# Crystals with the zinc-blende structure compared by Young's modulus and band gap

The table lists the Young's modulus and band gap of 16 crystals with the zinc-blende structure, calculated with RPBE in SIESTA 5.4.2.

```
crystal  Young's modulus (GPa)  band gap (eV)
HfN                        219          0.000
TiC                        113          0.522
ZnTe                        57          1.283
ZnSe                        70          1.380
SiC                        439          1.450
HgSe                        33          0.000
HgTe                        36          0.000
WC                          83          0.000
CdTe                        29          0.624
SiGe                       136          0.806
GaAs                        99          0.000
CdS                         45          1.245
MgTe                        36          2.499
MgSe                        50          2.674
GeSn                        70          0.000
SnC                        193          0.672
```

Of all entries, SiC has the highest Young's modulus, at 439 GPa, and CdTe the lowest, at 29 GPa. Comparing band gap with Young's modulus across the table reveals no clear pattern. Along the series ZnTe 57 GPa, CdTe 29 GPa, HgTe 36 GPa, the Young's modulus goes up at some steps and down at others. Averaged over the 4 entries that contain carbon, the Young's modulus is 207 GPa. For the rest it is 73 GPa.